Results for crystals of three elements: densities of states near the Fermi level

This table gives calculated values, not measured ones: the densities of states near the Fermi level of 11 crystals of three elements, obtained with PBE in CP2K 2026.2. Before these calculations, we relax all crystal structures with PBEsol. The mean atomic mass column derives from the formula of each crystal, not from the calculations.

\begin{tabular}{lrrr}
\hline
crystal & structure & mean atomic mass (u) & DOS within 0.2 eV of the Fermi level (states/eV per atom) \\
\hline
Ag3Ru3Mo2 & Amm2 & 102.34 & 0.67 \\
Hf3As2S3 & P-62m & 97.69 & 0.15 \\
HfWN2 & P3m1 & 97.59 & 0.25 \\
TaNbCo4 & F-43m & 84.93 & 1.54 \\
CoPtSi2 & P2\_1 & 77.55 & 0.40 \\
SrCu2Ge2 & I4/mmm & 71.99 & 0.31 \\
Fe2Ni3Ru & P4/mmm & 64.81 & 0.82 \\
LaNi2Si2 & I4/mmm & 62.49 & 0.73 \\
ScRuP & P-62m & 59.00 & 0.32 \\
Ni4SiGe & C2/m & 55.91 & 0.39 \\
Al4CuRh & P4/mmm & 45.73 & 0.45 \\
\hline
\end{tabular}

The density of states near the Fermi level ranges from 0.15 states/eV per atom for Hf3As2S3 to 1.54 states/eV per atom for TaNbCo4. The mean atomic mass does not follow the density of states near the Fermi level in any clear way here.